Calculated volume per atom and formation energy for crystals of space group P4mm

Listed below are 9 crystals of space group P4mm together with their volume per atom and formation energy, as obtained from calculations with r2SCAN in the unnamed code. Mean atomic masses are also listed. They follow from the formula of each crystal rather than from the calculations.

| crystal | volume per atom (Å³) | mean atomic mass (u) | formation energy (eV/atom) |
|---|---|---|---|
| Ti2Nb2CN3 | 10.301 | 42 | -1.3993 |
| Hf3TiC2N2 | 11.599 | 79 | -1.5271 |
| Sr2ZrTiO6 | 13.192 | 41 | -3.4812 |
| W3MoO12 | 13.990 | 52 | -2.2354 |
| Al3NiCuRu | 12.704 | 51 | -0.5844 |
| CoAsO3 | 10.285 | 36 | -0.7835 |
| CoSbO3 | 10.925 | 46 | -1.0694 |
| Sr2Li2SeSF2 | 18.270 | 42 | -2.7600 |
| CoBiO3 | 11.161 | 63 | -1.1649 |

The formation energy and the volume per atom show a broad tendency to run in opposite directions. Crystals with a higher formation energy mostly have a smaller volume per atom. Against this tendency, Al3NiCuRu has a higher formation energy than Ti2Nb2CN3 (-0.5844 eV/atom and -1.3993 eV/atom) but a larger volume per atom (12.704 Å³ and 10.301 Å³). Separating out the 3 crystals that contain cobalt gives a mean volume per atom of 10.790 Å³ for this subset and 13.343 Å³ for the others.